## Point defects in crystals that contain aluminium: calculated maximum gap near the Fermi level and maximum atomic spin moment

The table below lists the maximum gap near the Fermi level and maximum atomic spin moment of 12 point defects in crystals that contain aluminium, calculated at the PBEsol level with SIESTA. The crystal structures used in these calculations had previously been relaxed at the PBE level.

```
crystal,crystal structure,defect,max. gap near the Fermi level (eV),max. spin moment of an atom (μB)
Al3GaO6,Cm,"Al vacancy (site 1 of 3), cell of 29 atoms",3.08,0.764
Y2AlGa2InN6,P1,"Y vacancy (site 1 of 2), cell of 35 atoms",1.45,0.754
AlGaIn2N4,P3m1,"Ga vacancy, cell of 31 atoms",0.38,0.610
AlIn3O6,R3,"In vacancy (site 2 of 3), cell of 39 atoms",1.36,0.488
ScAlN2,Cm,8.33% Sr,2.78,0.456
LaYAl2O6,R32,"La vacancy, cell of 39 atoms",4.51,0.321
ScAl3N4,Pm-3m,"Si-doped, cell of 32 atoms",0.91,0.274
AlN,rock salt,"N interstitial, cell of 33 atoms",3.44,0.261
GaAlN2,R-3m,7.14% C,1.69,0.231
AlInO3,R32,"Pb-doped, cell of 40 atoms",0.95,0.212
NaAlO2,R-3m,"Na vacancy, +1.2% biaxial strain in the (0001) plane, cell of 27 atoms",4.44,0.107
ScAl2InO6,R3,"Cd-doped, cell of 40 atoms",2.88,0.089
```

The largest maximum atomic spin moment in the table is found for the Al vacancy in Al3GaO6, at 0.764 μB, and the smallest for Cd-doped ScAl2InO6, at 0.089 μB. Comparing the maximum gap near the Fermi level with the maximum atomic spin moment, we find no clear trend in this table.